### Results for crystals of space group Im-3m: mean nearest-neighbour distance, transverse speed of sound and Young's modulus

The table lists the mean nearest-neighbour distance, transverse speed of sound and Young's modulus of 17 crystals of space group Im-3m. All values come from calculations with PET-MAD-S 1.6 in UPET 0.3.1.

| crystal | mean nearest-neighbour distance (Å) | transverse speed of sound (km/s) | Young's modulus (GPa) |
|---|---|---|---|
| Al4Co3Ru | 2.490 | 4.6 | 337.9 |
| AlGa3F12 | 1.841 | 4.2 | 168.5 |
| Al4CoRu3 | 2.556 | 4.0 | 304.1 |
| Al4RhRu3 | 2.582 | 3.8 | 288.7 |
| Al4Rh3Ru | 2.583 | 3.8 | 286.0 |
| NbV3Rh12 | 2.661 | 3.5 | 345.7 |
| Sc4Cu3Au | 2.847 | 2.5 | 106.0 |
| Ta3W5 | 2.784 | 2.1 | 215.5 |
| Sc4CuAu3 | 2.910 | 2.1 | 106.2 |
| Mg4Ag3Au | 2.845 | 2.1 | 81.8 |
| Cs3RbCl4 | 3.551 | 1.8 | 30.1 |
| La4MgZn3 | 3.293 | 1.6 | 37.9 |
| Cs3RbBr4 | 3.712 | 1.5 | 23.6 |
| Ta7Nb | 2.868 | 1.4 | 88.0 |
| Cs3RbI4 | 3.951 | 1.4 | 19.7 |
| Th4As3P | 3.133 | 1.1 | 38.2 |
| CsRb3Au4 | 3.571 | 1.1 | 20.4 |

As a rule, the mean nearest-neighbour distance is smaller where the Young's modulus is higher, with some exceptions. Compared with AlGa3F12, NbV3Rh12 has a higher Young's modulus (345.7 GPa against 168.5 GPa) and still a mean nearest-neighbour distance that is larger (2.661 Å against 1.841 Å).